Calculated density of states near the Fermi level, formation energy and mean nearest-neighbour distance of crystals that contain tantalum

In this table you will find 10 crystals that contain tantalum. I computed their density of states near the Fermi level, formation energy and mean nearest-neighbour distance with LAK, running VASP.

| crystal | DOS within 0.2 eV of the Fermi level (states/eV per atom) | formation energy (eV/atom) | mean nearest-neighbour distance (Å) |
|---|---|---|---|
| Ta2VN3 (R32) | 0.04 | −1.2452 | 2.186 |
| Ti2Ta2NbC5 (Imm2) | 0.31 | −0.7903 | 2.209 |
| TaNbIr6 (P-6m2) | 0.35 | −0.7212 | 2.760 |
| ZrTaV2Ge2 (P4mm) | 0.38 | −0.5545 | 2.644 |
| TiTaV2Ge2 (P4mm) | 0.38 | −0.5011 | 2.606 |
| TaV2MoGe2 (P4mm) | 0.67 | −0.2731 | 2.595 |
| Ta2WMo3 (P4/mmm) | 0.46 | −0.1576 | 2.791 |
| Ta3AlC (Pm-3m) | 1.28 | −0.1394 | 2.331 |
| Ta2Co3Ru3 (Pmmm) | 0.95 | −0.0141 | 2.657 |
| TiTaCu2Ag (I4mm) | 0.99 | 0.1786 | 2.742 |

- As a rough rule, the higher the formation energy, the higher the density of states near the Fermi level, with some exceptions.
- Not every pair fits. For Ta2WMo3 and TaV2MoGe2 the formation energy is −0.1576 eV/atom and −0.2731 eV/atom, the density of states near the Fermi level 0.46 states/eV per atom and 0.67 states/eV per atom, so Ta2WMo3 has the lower density of states near the Fermi level in spite of its higher formation energy.
- I find the highest formation energy for TiTaCu2Ag, at 0.1786 eV/atom, and the lowest for Ta2VN3, at −1.2452 eV/atom.